## Maximum gap near the Fermi level and maximum atomic spin moment of point defects in crystals that contain titanium

The table lists the maximum gap near the Fermi level and maximum atomic spin moment of 8 point defects in crystals that contain titanium. All values were calculated with PBEsol in VASP 6.6.1.

| crystal | crystal structure | defect | max. gap near the Fermi level (eV) | max. spin moment of an atom (μB) |
|---|---|---|---|---|
| Sr2TiO4 | I4/mmm | Fe-doped, cell of 35 atoms | 0.7 | 1.673 |
| Ba2ZrTiO6 | P4mm | As-doped, cell of 40 atoms | 0.9 | 0.329 |
| Ba2SrTi3O9 | Amm2 | 5.56% N | 1.0 | 0.468 |
| SrTiO3 | cubic perovskite | 4.17% N | 1.2 | 0.395 |
| Zr2HfTiO8 | C222 | 12.5% N | 1.8 | 0.475 |
| Hf2TiO6 | C222 | 25% Ag | 2.2 | 0.196 |
| Sr2TiGeO6 | Fm-3m | N-doped, cell of 40 atoms | 2.2 | 0.381 |
| KNaTiO3 | C2/c | Na vacancy, cell of 35 atoms | 3.6 | 0.123 |

Crystals with a larger maximum gap near the Fermi level mostly have a smaller maximum atomic spin moment. Not every pair follows the trend. Take Zr2HfTiO8 with 12.5% N and As-doped Ba2ZrTiO6, with a maximum gap near the Fermi level of 1.8 eV and 0.9 eV. The maximum atomic spin moment values are 0.475 μB and 0.329 μB. So the maximum atomic spin moment of Zr2HfTiO8 with 12.5% N is larger, against the trend.